This table collects calculated density and volume per atom for 13 crystals of space group Pmma. The method throughout is MACE-MPA-0, and the program is MACE. The mean atomic mass needs no calculation of this kind, since it is fixed by the formula of each crystal.

```
crystal    density (g/cm³)  volume per atom (Å³)  mean atomic mass (u)
HfSiO4                3.23                  23.2                 45.10
Sr2SO                 4.12                  22.5                 55.82
SiGe                  3.86                  21.7                 50.36
MgCd                  5.28                  21.5                 68.36
TiNbO4                3.06                  18.5                 34.13
BaSrPb2O6             7.68                  15.9                 73.53
ScVSi2                4.23                  14.9                 38.02
TaNbN2               11.57                  10.8                 75.47
LaLuAl2O6             7.24                  10.6                 46.38
MgZrAl2O6             4.49                   9.8                 26.55
VMoN2                 7.67                   9.5                 43.73
VWB4                  9.25                   8.3                 46.34
Ni2BC                 7.46                   7.8                 35.05
```

The volume per atom ranges from 7.8 Å³ for Ni2BC to 23.2 Å³ for HfSiO4. Broadly, the density moves against the volume per atom: a larger volume per atom mostly goes with a lower density. One exception is BaSrPb2O6. Its volume per atom is larger than that of MgZrAl2O6 (15.9 Å³ against 9.8 Å³), yet its density is higher (7.68 g/cm³ against 4.49 g/cm³). Although the atoms of BaSrPb2O6 take up more room than those of MgZrAl2O6, BaSrPb2O6 has the higher density. This is because its mean atomic mass is larger, 73.53 u compared with 26.55 u, which more than makes up for the larger volume per atom. Although the volume per atom of TaNbN2 (10.8 Å³) is close to that of LaLuAl2O6 (10.6 Å³), their densities are well apart, at 11.57 g/cm³ and 7.24 g/cm³.